# Overview of lattice parameter c and Fermi velocity for crystals of space group P6/mmm

The table below gives the lattice parameter c and Fermi velocity of 6 crystals of space group P6/mmm, all calculated with rSCAN in VASP.

```json
[
  {"crystal": "VB2", "c (Å)": 3.023, "mean Fermi velocity (×10⁵ m/s)": 5.030},
  {"crystal": "YB2", "c (Å)": 3.857, "mean Fermi velocity (×10⁵ m/s)": 6.573},
  {"crystal": "YGa2", "c (Å)": 4.135, "mean Fermi velocity (×10⁵ m/s)": 6.937},
  {"crystal": "NbB2", "c (Å)": 3.321, "mean Fermi velocity (×10⁵ m/s)": 8.523},
  {"crystal": "TaB2", "c (Å)": 3.319, "mean Fermi velocity (×10⁵ m/s)": 9.088},
  {"crystal": "YP2", "c (Å)": 3.745, "mean Fermi velocity (×10⁵ m/s)": 10.263}
]
```

YP2 has the highest Fermi velocity in the table, at 10.263 ×10⁵ m/s, and VB2 the lowest, at 5.030 ×10⁵ m/s. As far as this table goes, knowing the lattice parameter c of a crystal tells you little about its Fermi velocity.